# Calculated phonon-limited resistivity at 300 K, electron mean free path at 300 K, shear modulus and formation energy for crystals of space group Cmmm

Here we have 12 crystals of space group Cmmm, and for each one the phonon-limited resistivity at 300 K, electron mean free path at 300 K, shear modulus and formation energy were calculated with PBEsol, using the unnamed code.

| crystal | resistivity from phonons at 300 K (μΩ cm) | electron mean free path at 300 K (nm) | shear modulus (GPa) | formation energy (eV/atom) |
|---|---|---|---|---|
| Y3HfN4 | 14.30 | 13.48 | 147 | -1.894 |
| ZrHf2N | 21.78 | 9.18 | 72 | -1.023 |
| WMoSi4 | 12.80 | 39.51 | 196 | -0.529 |
| NbWSi4 | 13.15 | 14.20 | 167 | -0.514 |
| NbAl6W | 68.35 | 3.45 | 97 | -0.265 |
| TiTaMo4 | 5.75 | 14.80 | 108 | -0.176 |
| TaWMo4 | 5.65 | 16.19 | 125 | -0.097 |
| TiNbMo2 | 15.60 | 4.95 | 68 | -0.082 |
| TiMo3 | 12.41 | 6.89 | 94 | -0.072 |
| Nb3Cu | 19.42 | 4.96 | 50 | 0.025 |
| Cu3Rh | 7.97 | 10.70 | 70 | 0.044 |
| AgMo3 | 13.21 | 6.80 | 51 | 0.235 |

AgMo3 comes out with the highest formation energy in the table, 0.235 eV/atom, while Y3HfN4 has the lowest, -1.894 eV/atom. On the whole, the higher the formation energy, the lower the shear modulus, as a rule rather than without fail. The tendency does not hold for every pair. TaWMo4 has the higher formation energy (-0.097 eV/atom against -1.023 eV/atom for ZrHf2N), yet its shear modulus of 125 GPa is higher than that of ZrHf2N, at 72 GPa. Likewise, if you compare WMoSi4 with Y3HfN4, you find that the formation energy of WMoSi4 is higher, at -0.529 eV/atom versus -1.894 eV/atom, but the shear modulus of WMoSi4 (196 GPa) is higher than that of Y3HfN4 (147 GPa).